# Computed distance to the site's neighbours, density of states near the Fermi level and change in volume per atom of point defects in crystals that contain hafnium

For 13 point defects in crystals that contain hafnium, the table gives distance to the site's neighbours, density of states near the Fermi level and change in volume per atom. The values come from PBEsol calculations run in VASP.

| crystal | crystal structure | defect | mean distance to neighbours (Å) | DOS within 0.4 eV of the Fermi level (states/eV per atom) | change in volume (%) |
|---|---|---|---|---|---|
| HfC | I4/mmm | O-doped, +0.5% biaxial strain in the (001) plane, cell of 32 atoms | 2.355 | 0.168 | -0.1 |
| HfCu2P2 | P-3m1 | O-doped, cell of 30 atoms | 2.705 | 0.187 | 2.2 |
| Hf2CN | P4/mmm | 12.5% B | 2.297 | 0.206 | 0.7 |
| HfSnTe2S2 | Imma | Bi-doped, cell of 24 atoms | 2.785 | 0.228 | 11.9 |
| HfTi3Be4Si4 | P2/m | Ta-doped, cell of 24 atoms | 2.671 | 0.263 | 0.2 |
| HfNbCN | R3m | Si-doped, +1.5% biaxial strain in the (0001) plane, cell of 28 atoms | 2.450 | 0.329 | 2.1 |
| ZrHf2Ti2N5 | R-3m | 20% C | 2.245 | 0.343 | 1.6 |
| HfTi2CN2 | I4/mmm | B-doped, cell of 30 atoms | 2.216 | 0.357 | 0.7 |
| Hf2TiN3 | Immm | Cl-doped, cell of 30 atoms | 2.445 | 0.397 | 3.1 |
| HfTi3N4 | R-3m | Sn-doped, cell of 32 atoms | 2.157 | 0.427 | 2.2 |
| HfTi3N2 | Pmn2_1 | 25% C | 2.137 | 0.544 | 1.5 |
| HfZn2 | cubic Laves | 6.25% Ta | 2.997 | 0.896 | -0.5 |
| ZrHf | WC type | Nb-doped, −3% biaxial strain in the (0001) plane, cell of 36 atoms | 3.071 | 1.142 | -0.3 |

At the top of the range in density of states near the Fermi level stands Nb-doped ZrHf with 1.142 states/eV per atom. At the bottom stands O-doped HfC with 0.168 states/eV per atom. Sorting the table by density of states near the Fermi level leaves the change in volume per atom without any clear pattern.